I ran r2SCAN calculations in VASP for 12 crystals of space group Pm, and the table gives their formation energy, minimum direct gap, effective hole mass and mean nearest-neighbour distance.

<table>
<tr><th>crystal</th><th>formation energy (eV/atom)</th><th>minimum direct gap (eV)</th><th>hole mass (mₑ)</th><th>mean nearest-neighbour distance (Å)</th></tr>
<tr><td>Sc2Al3B3N8</td><td>-1.256</td><td>2.59</td><td>1.37</td><td>1.720</td></tr>
<tr><td>Si7GeC8</td><td>-0.272</td><td>2.53</td><td>0.65</td><td>1.887</td></tr>
<tr><td>MgCd3S4</td><td>-1.012</td><td>2.08</td><td>0.51</td><td>2.497</td></tr>
<tr><td>TiSi2GeO8</td><td>-2.721</td><td>1.79</td><td>1.52</td><td>1.820</td></tr>
<tr><td>Sc4AlIn3N8</td><td>-1.199</td><td>1.69</td><td>0.50</td><td>2.217</td></tr>
<tr><td>Mg2BeCd2HgTe6</td><td>-0.613</td><td>1.54</td><td>0.29</td><td>2.689</td></tr>
<tr><td>Zn6TeSe3S2</td><td>-0.814</td><td>1.47</td><td>0.32</td><td>2.398</td></tr>
<tr><td>YScGaN3</td><td>-1.362</td><td>1.46</td><td>0.59</td><td>2.167</td></tr>
<tr><td>ScAl3In4N8</td><td>-0.829</td><td>1.43</td><td>0.67</td><td>1.987</td></tr>
<tr><td>YScBN3</td><td>-1.205</td><td>1.40</td><td>1.13</td><td>1.816</td></tr>
<tr><td>ScGaIn2N4</td><td>-0.660</td><td>1.33</td><td>0.44</td><td>2.042</td></tr>
<tr><td>Al3GaSb2AsP</td><td>-0.395</td><td>1.14</td><td>0.26</td><td>2.473</td></tr>
</table>

Crystals with a larger effective hole mass mostly have a lower formation energy. An exception to this is Si7GeC8. Its effective hole mass (0.65 mₑ) is larger than that of Zn6TeSe3S2 (0.32 mₑ), yet its formation energy (-0.272 eV/atom) is higher than the -0.814 eV/atom of Zn6TeSe3S2.

Comparing ScAl3In4N8 with Sc4AlIn3N8 gives another exception, since for ScAl3In4N8 a larger effective hole mass (0.67 mₑ against 0.50 mₑ) comes together with a formation energy that is higher (-0.829 eV/atom against -1.199 eV/atom). The formation energy is highest for Si7GeC8 (-0.272 eV/atom) and lowest for TiSi2GeO8 (-2.721 eV/atom).